## Table: substitution energy and maximum gap near the Fermi level for iodine-doped crystals

Below are 10 iodine-doped crystals with their substitution energy and maximum gap near the Fermi level, each calculated in GPAW 26.7.0 using PBEsol.

```
crystal,crystal structure,defect,substitution energy (eV),max. gap near the Fermi level (eV)
LiInAsCl,R3m,"I-doped, cell of 28 atoms",0.71,0.86
Li2BrCl,Imma,"I-doped, cell of 32 atoms",0.84,4.58
Al2Se3,Cc,"I-doped, cell of 30 atoms",1.63,1.60
Ga7Te10,R32,"I-doped, cell of 34 atoms",0.43,0.84
VTl3Se4,I-43m,"I-doped, cell of 32 atoms",0.36,1.27
K3BaSe2Cl,P4/mmm,"I-doped, cell of 28 atoms",0.96,1.04
Cd3TeSeS,P3m1,"I-doped, cell of 24 atoms",0.15,0.23
GeTe,R3m,"I-doped, cell of 32 atoms",0.42,0.35
Bi2Sb2Te3Se3,–,"I-doped, sheet, cell of 20 atoms",-0.02,0.54
ZnS,zinc blende,"I-doped, cell of 32 atoms",2.48,1.89
```

The highest substitution energy belongs to I-doped ZnS (2.48 eV), the lowest to I-doped Bi2Sb2Te3Se3 (-0.02 eV). As a rule, where the substitution energy is higher, the maximum gap near the Fermi level is larger too.

Compare I-doped LiInAsCl with I-doped VTl3Se4: the substitution energy of I-doped LiInAsCl is higher at 0.71 eV (against 0.36 eV), but its maximum gap near the Fermi level of 0.86 eV is smaller than the 1.27 eV of I-doped VTl3Se4. The mean substitution energy is 0.24 eV for the 4 crystals that contain tellurium and 1.16 eV for all others.